# A survey of crystals of space group Imm2 that contain antimony: computed band gaps

Gathered in the table are 10 crystals of space group Imm2 that contain antimony, together with their band gaps as calculated with VASP 6.6.1 using SCAN. Structural relaxation preceded the calculations and was performed with r2SCAN. The mean atomic mass given in the table is not a calculated result but follows directly from the chemical formula.

```
crystal    mean atomic mass (u)  band gap (eV)
InAu2Sb3                  145.7           0.00
GaIn2Sb3                  110.8           0.00
Ga2InSb3                  103.3           0.00
In3SbAs2                  102.7           0.00
Al2InSb3                   89.0           0.98
Al3Ga2Sb5                  82.9           0.93
Al3Sb2As                   66.6           1.25
B3Sb2As                    58.5           0.86
Sb3N5                      54.4           0.34
B3SbAs2                    50.7           1.02
```

On the whole, the band gap and the mean atomic mass move in opposite directions: where the band gap is larger, the mean atomic mass is usually lower. A counterexample is provided by Al2InSb3, whose band gap is larger than that of Sb3N5 (0.98 eV against 0.34 eV) while its mean atomic mass is higher (89.0 u against 54.4 u).